# A survey of crystals of space group P3m1 that contain nitrogen by calculated formation energy and mean nearest-neighbour distance

Calculations with PBEsol+D3(BJ) in SIESTA supply the formation energy and mean nearest-neighbour distance of the 9 crystals of space group P3m1 that contain nitrogen gathered in the following table.

\begin{tabular}{lrr}
\hline
crystal & formation energy (eV/atom) & mean nearest-neighbour distance (Å) \\
\hline
MgSiN2 & -1.1613 & 1.78 \\
Al2PN & -0.7738 & 2.02 \\
MgGeN2 & -0.6613 & 1.88 \\
Al3P2N & -0.5979 & 2.13 \\
MgSnN2 & -0.5372 & 2.05 \\
GaInN2 & -0.4285 & 1.99 \\
AlIn5N6 & -0.3851 & 2.09 \\
Ga3P2N & -0.2853 & 2.15 \\
In3P2N & -0.0091 & 2.35 \\
\hline
\end{tabular}

Of the crystals listed, In3P2N has the largest mean nearest-neighbour distance, 2.35 Å, and MgSiN2 the smallest, 1.78 Å. As a rule, the formation energy tends to be higher where the mean nearest-neighbour distance is larger. For Al3P2N, the mean nearest-neighbour distance of 2.13 Å exceeds the 1.99 Å of GaInN2, yet its formation energy is lower, -0.5979 eV/atom against -0.4285 eV/atom, contrary to the trend. In the series MgSiN2 1.78 Å, MgGeN2 1.88 Å, MgSnN2 2.05 Å, the mean nearest-neighbour distance increases steadily from one member to the next.